Here we compare 9 tin-doped crystals that contain phosphorus by their change in volume per atom and substitution energy. All values come from calculations with PBEsol in VASP.

| crystal | crystal structure | defect | change in volume (%) | substitution energy (eV) |
|---|---|---|---|---|
| Al4As3P | R3m | Sn-doped, +3% biaxial strain in the (0001) plane, cell of 32 atoms | 0.173 | 1.375 |
| GaInP2 | R3m | Sn-doped, cell of 32 atoms | 0.844 | 0.951 |
| In4AsP3 | R3m | Sn-doped, cell of 32 atoms | 1.019 | 0.866 |
| AlB2AsP2 | Imm2 | Sn-doped, cell of 30 atoms | 1.310 | 2.000 |
| Ga5As4P | R3m | Sn-doped, cell of 30 atoms | 1.670 | 1.474 |
| AlGaPN | P3m1 | Sn-doped, cell of 36 atoms | 1.928 | 2.204 |
| AlGa2AsP2 | P3m1 | Sn-doped, cell of 24 atoms | 2.069 | 2.116 |
| CaCd2P2 | P-3m1 | Sn-doped, cell of 30 atoms | 2.177 | 1.623 |
| Be2SiGeP4 | I-4 | Sn-doped, cell of 32 atoms | 2.197 | 2.139 |

Crystals with a higher substitution energy mostly have a larger change in volume per atom as well. Sn-doped Al4As3P runs against this tendency: its substitution energy is higher than that of Sn-doped In4AsP3 (1.375 eV against 0.866 eV), yet its change in volume per atom is smaller (0.173 % against 1.019 %).

Another exception comes from Sn-doped AlGaPN and Sn-doped CaCd2P2. The substitution energy of Sn-doped AlGaPN is higher (2.204 eV versus 1.623 eV), yet Sn-doped AlGaPN has a smaller change in volume per atom than Sn-doped CaCd2P2, with 1.928 % compared with 2.177 %. The 4 crystals that contain aluminium have a mean substitution energy of 1.924 eV, the others a mean of 1.411 eV. The defects are neutral, and their energies refer to atoms exchanged with the pure elements.